# Crystals of space group Immm: band gaps

The table lists the band gaps of 8 crystals of space group Immm, calculated with PBEsol in SIESTA. The crystal structures were relaxed beforehand with PBE, a different method from the one used for these values. Unlike the other columns, the mean atomic mass is obtained directly from the formula and not from the calculations.

```
crystal  band gap (eV)  mean atomic mass (u)
YGa2N3             0.7                  45.1
YIn2N3             0.2                  60.1
HfTi3O8            1.9                  37.5
Zr2NbC3            0.0                  51.9
Hf2MoN3            0.0                  82.5
Hf3CN2             0.0                  95.9
YAl2N3             1.2                  30.8
MnFeCo2            0.0                  57.2
```

In the series YAl2N3 1.2 eV, YGa2N3 0.7 eV, YIn2N3 0.2 eV, in which one element is replaced by the next member of its group, the band gap falls at each step. Crystals with a higher mean atomic mass generally have a smaller band gap. YIn2N3 and Zr2NbC3 are one exception. YIn2N3 has the higher mean atomic mass of the two, 60.1 u compared with 51.9 u, while its band gap, 0.2 eV, is larger than that of Zr2NbC3, 0.0 eV.